## Point defects in crystals that contain sulfur, calculated maximum gap near the Fermi level and defect formation energy

The table lists the maximum gap near the Fermi level and defect formation energy of 10 point defects in crystals that contain sulfur, as calculated with PBEsol in Quantum ESPRESSO 7.5.

<table>
<tr><th>crystal</th><th>crystal structure</th><th>defect</th><th>max. gap near the Fermi level (eV)</th><th>defect formation energy (eV)</th></tr>
<tr><td>W3SeS5</td><td>–</td><td>W vacancy (next to 5 S and 1 Se), sheet, cell of 26 atoms</td><td>0.902</td><td>6.74</td></tr>
<tr><td>MgS</td><td>rock salt</td><td>S interstitial, cell of 33 atoms</td><td>2.419</td><td>5.55</td></tr>
<tr><td>MoS2</td><td>–</td><td>Mo vacancy, sheet, cell of 35 atoms</td><td>0.617</td><td>4.66</td></tr>
<tr><td>MgZn2CdS4</td><td>P3m1</td><td>Mg-on-S antisite (next to 1 Mg and 3 Zn), cell of 32 atoms</td><td>1.058</td><td>4.49</td></tr>
<tr><td>Mg3ZnS4</td><td>Pm-3m</td><td>Zn vacancy, cell of 31 atoms</td><td>1.657</td><td>2.44</td></tr>
<tr><td>Zn2Cd2SeS3</td><td>Pm</td><td>S vacancy (site 1 of 3), cell of 31 atoms</td><td>1.736</td><td>2.09</td></tr>
<tr><td>Al2S3</td><td>R-3c</td><td>H interstitial, cell of 41 atoms</td><td>1.981</td><td>2.02</td></tr>
<tr><td>Sb2S3</td><td>–</td><td>Sb-on-S antisite (3-fold site), sheet, cell of 30 atoms</td><td>0.783</td><td>1.30</td></tr>
<tr><td>Zn2CdHgS4</td><td>P3m1</td><td>Cd-on-Zn antisite (site 1 of 2), +2.4% biaxial strain in the (0001) plane, cell of 32 atoms</td><td>0.652</td><td>0.18</td></tr>
<tr><td>Al2CS</td><td>R3m</td><td>S-on-C antisite, cell of 28 atoms</td><td>1.009</td><td>-0.99</td></tr>
</table>

The maximum gap near the Fermi level cannot be told from the defect formation energy here, since no clear relation between the two is found. For the S interstitial in MgS, a maximum gap near the Fermi level of 2.419 eV is calculated, which is the largest in the table. The smallest maximum gap near the Fermi level is that of the Mo vacancy in MoS2, 0.617 eV. Among the listed crystals, 3 contain magnesium. Their mean maximum gap near the Fermi level is 1.711 eV, against 1.097 eV for the others. In the defect energies, the defects are neutral and the atoms are exchanged with the pure elements.